We calculated the mean nearest-neighbour distance and minimum direct gap of 10 crystals that contain zinc with r2SCAN, using VASP 6.6.1, and collected the results in the table below. Unlike the other columns, the mean atomic mass needs no calculation. The formula gives it.

```
crystal       structure  mean nearest-neighbour distance (Å)  minimum direct gap (eV)  mean atomic mass (u)
ZnRh2O4          spinel                               2.0106                    1.362                    48
ZnBeTeS              Cm                               2.2678                    2.244                    59
ZnGa2S4           I-42m                               2.2979                    2.498                    48
ZnCdHgS3             Cm                               2.4076                    1.087                    79
Mg3ZnSe4          P-43m                               2.5118                    2.805                    57
ZnInAsTe            R3m                               2.5407                    0.614                    96
KZn4As3          P4/mmm                               2.6434                    0.391                    66
Zn2PbTe2Se         Imm2                               2.6541                    1.480                   112
Zn2HgTe3           P3m1                               2.6770                    0.653                   119
MgZnCdHg3Te6         P1                               2.7490                    0.569                   131
```

As a rule, a larger mean nearest-neighbour distance comes with a higher mean atomic mass here, with some exceptions. ZnGa2S4 and ZnBeTeS are an exception. ZnGa2S4 has a larger mean nearest-neighbour distance than ZnBeTeS (2.2979 Å and 2.2678 Å), but a lower mean atomic mass (48 u and 59 u). MgZnCdHg3Te6 has the largest mean nearest-neighbour distance in the table, at 2.7490 Å. ZnRh2O4 has the smallest mean nearest-neighbour distance, at 2.0106 Å.